### Exercise: density of states near the Fermi level, band gap and lattice parameter a for crystals of space group Pmn2_1 that contain antimony

The density of states near the Fermi level, band gap and lattice parameter a of 6 crystals of space group Pmn2_1 that contain antimony were calculated with r2SCAN. The program was the unnamed code. The results are in the table. Unlike the other values, the mean atomic mass follows directly from the formula.

| crystal | DOS within 0.2 eV of the Fermi level (states/eV per atom) | band gap (eV) | a (Å) | mean atomic mass (u) |
|---|---|---|---|---|
| CoSbS | 0.065 | 0.00 | 3.6246 | 70.9 |
| NiSnSb | 0.288 | 0.00 | 3.5041 | 99.7 |
| InNiPdSb | 0.333 | 0.00 | 3.6733 | 100.4 |
| CuSnSb | 0.384 | 0.00 | 4.0189 | 101.3 |
| PtSnSb | 0.311 | 0.00 | 3.8129 | 145.2 |
| AuSnSb | 0.366 | 0.00 | 4.2549 | 145.8 |

There is a trend. A higher mean atomic mass tends to go with a larger lattice parameter a. Compare NiSnSb and CoSbS. The mean atomic mass is higher for NiSnSb, 99.7 u against 70.9 u. Still, the lattice parameter a of NiSnSb is smaller, 3.5041 Å against 3.6246 Å. AuSnSb has the largest lattice parameter a in the table, 4.2549 Å. The smallest lattice parameter a belongs to NiSnSb, with 3.5041 Å.